We run VASP 6.6.1 with PBEsol on 12 crystals that contain gallium and report their calculated formation energy, band gap and density in the table.

| crystal | formation energy (eV/atom) | band gap (eV) | density (g/cm³) |
|---|---|---|---|
| GaTlBi2O6 (P-6m2) | -1.2342 | 1.19 | 8.83 |
| AlGa4AsP4 (Cm) | -0.4134 | 1.39 | 4.06 |
| GaIrRe6 (P4/mmm) | 0.1084 | 0.00 | 19.80 |
| Al3Ga3Sb2P4 (Cm) | -0.3319 | 0.74 | 3.99 |
| AlGa2As2N (Imm2) | -0.3105 | 0.00 | 5.08 |
| GaAuSnS4 (I-4) | -0.3757 | 0.80 | 5.34 |
| Y2AlGa2N5 (R-3m) | -0.9487 | 0.90 | 6.18 |
| GaP (wurtzite) | -0.3972 | 1.30 | 4.17 |
| Al2Ga3InN6 (P-4m2) | -0.7823 | 1.48 | 5.48 |
| Al2Ga2SbAsP2 (Cm) | -0.3227 | 0.50 | 4.10 |
| MgGa4CdO8 (F-43m) | -1.9819 | 2.29 | 5.86 |
| Y2Ga3Sb5 (Imm2) | -0.2327 | 0.00 | 5.61 |

The formation energy reaches its maximum for GaIrRe6 (0.1084 eV/atom) and its minimum for MgGa4CdO8 (-1.9819 eV/atom). Where the formation energy is higher, the band gap is usually smaller. AlGa4AsP4 and GaTlBi2O6 run against this tendency: AlGa4AsP4 has the higher formation energy of the two (-0.4134 eV/atom against -1.2342 eV/atom), yet its band gap, 1.39 eV, is larger than that of GaTlBi2O6, 1.19 eV. A similar exception appears for GaP and Y2AlGa2N5: the formation energy of GaP is higher than that of Y2AlGa2N5 (-0.3972 eV/atom against -0.9487 eV/atom), but the band gap of GaP is larger (1.30 eV against 0.90 eV). Band gaps calculated with PBEsol are usually smaller than measured ones.